Below are the change in volume per atom and distance to the site's neighbours of 12 point defects in crystals that contain oxygen. The values come from PBEsol calculations done in Quantum ESPRESSO, not from measurement.

```json
[
  {"crystal": "VO2", "crystal structure": "P4_2/mnm", "defect": "Ge-doped, cell of 24 atoms", "change in volume (%)": 0.17, "mean distance to neighbours (Å)": 1.90},
  {"crystal": "BaTiO3", "crystal structure": "R3m", "defect": "V-doped, −3% biaxial strain in the (0001) plane, cell of 35 atoms", "change in volume (%)": -0.80, "mean distance to neighbours (Å)": 1.92},
  {"crystal": "W3MoO12", "crystal structure": "P4", "defect": "Ta-doped, cell of 32 atoms", "change in volume (%)": 4.35, "mean distance to neighbours (Å)": 1.93},
  {"crystal": "Ag2O", "crystal structure": "Cmme", "defect": "25% N, +1.6% biaxial strain in the (110) plane", "change in volume (%)": -2.15, "mean distance to neighbours (Å)": 1.99},
  {"crystal": "Zn3CdO4", "crystal structure": "Amm2", "defect": "16.7% Cu", "change in volume (%)": -0.30, "mean distance to neighbours (Å)": 2.00},
  {"crystal": "Al2O3", "crystal structure": "R-3", "defect": "25% Ge", "change in volume (%)": 9.31, "mean distance to neighbours (Å)": 2.10},
  {"crystal": "ZnCdO2", "crystal structure": "P3m1", "defect": "25% N, −2.4% biaxial strain in the (0001) plane", "change in volume (%)": 0.69, "mean distance to neighbours (Å)": 2.10},
  {"crystal": "Mg2ZnO3", "crystal structure": "I4/mmm", "defect": "25% Li, +1.6% biaxial strain in the (001) plane", "change in volume (%)": -1.98, "mean distance to neighbours (Å)": 2.14},
  {"crystal": "AlAgO2", "crystal structure": "P6_3/mmc", "defect": "25% Hg, +1% biaxial strain in the (0001) plane", "change in volume (%)": 3.98, "mean distance to neighbours (Å)": 2.28},
  {"crystal": "Sc2O3", "crystal structure": "R-3c", "defect": "25% Pb", "change in volume (%)": 8.21, "mean distance to neighbours (Å)": 2.39},
  {"crystal": "La2O3", "crystal structure": "P-3m1", "defect": "5.56% F, −1% biaxial strain in the (0001) plane", "change in volume (%)": 0.11, "mean distance to neighbours (Å)": 2.79},
  {"crystal": "Ba2TaBiO6", "crystal structure": "R-3", "defect": "Ag-doped, cell of 30 atoms", "change in volume (%)": -3.20, "mean distance to neighbours (Å)": 2.87}
]
```

At the top of the range in distance to the site's neighbours sits Ag-doped Ba2TaBiO6 with 2.87 Å, and at the bottom Ge-doped VO2 with 1.90 Å. The change in volume per atom does not follow the distance to the site's neighbours in any clear way in this set.